**Calculated volume per atom, elastic constant C44 and elastic constant C12 of crystals of space group P4/mmm**

The volume per atom, elastic constant C44 and elastic constant C12 of 15 crystals of space group P4/mmm were obtained from SevenNet-0 calculations performed with SevenNet 0.13.0 and are collected in the table.

| crystal | volume per atom (Å³) | C44 (GPa) | C12 (GPa) |
|---|---|---|---|
| Al2CuPtRu2 | 13.822 | 72 | 161.66 |
| CoCu6Ag | 12.552 | 52 | 112.72 |
| Al5CuWMo | 14.802 | 36 | 156.33 |
| NbCo2Pt | 13.612 | 43 | 217.20 |
| LuYSn6 | 26.143 | 10 | 60.70 |
| Al2CuIr | 13.729 | 40 | 147.17 |
| Ba2TaAlO6 | 13.228 | 111 | 100.70 |
| SnPb3Se4 | 29.530 | 10 | 45.90 |
| CaCuS2 | 20.153 | 6 | 74.47 |
| TiTaC2 | 10.762 | 98 | 264.40 |
| KYHf2O6 | 13.740 | 62 | 79.58 |
| Al2CuPt | 14.055 | 27 | 118.56 |
| BaNaNb2O6 | 13.624 | 67 | 139.15 |
| Ni2W3 | 13.987 | 78 | 207.04 |
| KSrNb2O6 | 13.475 | 66 | 141.47 |

Of all entries, Ba2TaAlO6 has the highest elastic constant C44 and CaCuS2 the lowest, with 111 GPa and 6 GPa respectively. Where the volume per atom is larger, the elastic constant C44 is mostly lower. A departure from this tendency is seen for Ni2W3 and CoCu6Ag. Although the volume per atom of Ni2W3 (13.987 Å³) is larger than that of CoCu6Ag (12.552 Å³), its elastic constant C44 is higher, at 78 GPa against 52 GPa. An exception is likewise recorded for Al2CuPtRu2 relative to NbCo2Pt. The larger volume per atom belongs to Al2CuPtRu2, at 13.822 Å³ against 13.612 Å³, yet an elastic constant C44 of 72 GPa is obtained for Al2CuPtRu2, which is higher than the 43 GPa of NbCo2Pt.